The table lists the calculated Debye temperature, bulk modulus and mean nearest-neighbour distance of 11 crystals that contain arsenic, obtained at the MACE-MPA-0 level with MACE 0.3.16.

```
crystal         structure  elastic Debye temperature (K)  bulk modulus (GPa)  mean nearest-neighbour distance (Å)
Al4Bi3AsO12           R3m                         333.24                 111                                1.922
AlGa2BAs4              Cm                         329.90                  73                                2.310
GaAlAs2              P3m1                         319.79                  75                                2.482
SrCaFe4As4           Cmmm                         317.32                  81                                2.484
Al2Ga4SbAs5          P3m1                         291.65                  65                                2.496
Ga8Sb3As3P2          P3m1                         274.73                  57                                2.496
Ga7InAs8               Pm                         271.66                  60                                2.496
ScNiAs       half-Heusler                         439.25                 135                                2.520
In5AsP4               R3m                         263.68                  65                                2.593
Cs4Si2As3P             Cm                         148.01                  23                                2.825
KAs2          cubic Laves                         244.28                  52                                3.120
```

The mean nearest-neighbour distance ranged from 1.922 Å for Al4Bi3AsO12 to 3.120 Å for KAs2. The Debye temperature and the mean nearest-neighbour distance tended to move in opposite directions in this table. The tendency did not hold for ScNiAs and SrCaFe4As4. Although ScNiAs had the higher Debye temperature, 439.25 K against 317.32 K, its mean nearest-neighbour distance was larger (2.520 Å against 2.484 Å).